### Table of substitution energy, change in volume per atom and maximum gap near the Fermi level for point defects in crystals that contain cadmium

This memo covers 6 point defects in crystals that contain cadmium. For each one the table gives the substitution energy, change in volume per atom and maximum gap near the Fermi level, calculated with LDA in SIESTA.

\begin{tabular}{lrrrrr}
\hline
crystal & crystal structure & defect & substitution energy (eV) & change in volume (\%) & max. gap near the Fermi level (eV) \\
\hline
Cd2SeS & P3m1 & Cu-doped, −2.4\% biaxial strain in the (0001) plane, cell of 36 atoms & 1.6 & -1.1 & 0.6 \\
CdAs2 & I4\_122 & Cu-doped, cell of 24 atoms & 1.2 & -3.2 & 0.4 \\
CdS & wurtzite & Br-doped, +0.75\% biaxial strain in the (0001) plane, cell of 36 atoms & 0.6 & 1.0 & 1.0 \\
CdHgS2 & R3m & Ga-doped, cell of 28 atoms & 0.3 & -0.3 & 0.2 \\
CdCu2SnTe4 & I-42m & Ag-doped, cell of 32 atoms & 0.0 & 1.3 & 0.5 \\
ZnCd3Se4 & P-43m & Li-doped, cell of 32 atoms & -0.2 & -0.2 & 0.9 \\
\hline
\end{tabular}

No crystal in the table exceeds Cu-doped Cd2SeS in substitution energy (1.6 eV), and none falls below Li-doped ZnCd3Se4 (-0.2 eV). In general, a higher substitution energy goes with a smaller change in volume per atom in this set, with some exceptions. One exception is Cu-doped Cd2SeS: its substitution energy is higher than that of Cu-doped CdAs2 (1.6 eV against 1.2 eV), yet its change in volume per atom is larger (-1.1 % against -3.2 %).

Defect energies are given for neutral defects, with atoms exchanged with the pure elements.